### Calculated interlayer binding energy, layer spacing and mean nearest-neighbour distance of sheets that contain selenium

For 6 sheets that contain selenium, the interlayer binding energy, layer spacing and mean nearest-neighbour distance were calculated with rev-vdW-DF2 using CP2K 2026.2, and the results are collected in the following table.

```
crystal                               form  binding energy of the two layers (J/m²)  layer spacing (Å)  mean nearest-neighbour distance (Å)
TaSeS                 parallel, Se over Ta                                   0.4127             6.2833                                2.518
TiSeS                  parallel, S over Se                                   0.2564             6.4601                                2.466
NbSe2                 parallel, Se over Se                                   0.2725             6.9354                                2.624
GaInTeSe        parallel, Se over a hollow                                   0.2513             8.3591                                2.664
InSe               turned 180°, Se over In                                   0.2586             8.5462                                2.687
GeSb2Se4  turned 180°, Se over a deeper Se                                   0.3552            13.3314                                2.806
```

The values of interlayer binding energy span the interval between GaInTeSe, at 0.2513 J/m², and TaSeS, at 0.4127 J/m². Knowing the layer spacing of a crystal in this table does not allow a reliable guess at its interlayer binding energy.